Calculations with UPET at the PET-MAD-S 1.6 level have now been completed for 17 crystals that contain fluorine, and the table gives their density and formation energy.

| crystal | density (g/cm³) | formation energy (eV/atom) |
|---|---|---|
| CaF2 (Pmc2_1) | 3.07 | -4.0620 |
| Li2HfF6 (P-31m) | 5.21 | -3.7266 |
| BaClF (P4/nmm) | 4.53 | -3.6670 |
| Y3CF5 (P-62m) | 4.80 | -3.1666 |
| CsKAs2F12 (P-1) | 3.72 | -2.6704 |
| Rb2GaAuF6 (Fm-3m) | 5.55 | -2.5035 |
| CaHF (half-Heusler) | 2.51 | -2.4442 |
| Cd2SnF6 (Cmmm) | 6.03 | -2.4409 |
| BaHF (half-Heusler) | 4.34 | -2.4253 |
| GeF3 (Fm-3m) | 3.24 | -2.4043 |
| Tl3GeF7 (P4/mbm) | 7.23 | -2.3658 |
| K2PtF4 (P4/mmm) | 4.55 | -2.3601 |
| SbF3 (ReO3 type) | 3.48 | -2.3226 |
| BaScGeF (P4/nmm) | 4.44 | -2.0939 |
| Tl2HgBiF6 (Fm-3m) | 7.36 | -1.9082 |
| Ba2Sn2N3F3 (Cm) | 6.12 | -1.4595 |
| Li4AsF (R-3m) | 2.54 | -1.4142 |

Among these crystals, Li4AsF has the highest formation energy (-1.4142 eV/atom) and CaF2 the lowest (-4.0620 eV/atom). Here, formation energy seems unrelated to density. Similar densities do not mean similar formation energies, as BaClF and K2PtF4 show with 4.53 g/cm³ and 4.55 g/cm³ against -3.6670 eV/atom and -2.3601 eV/atom.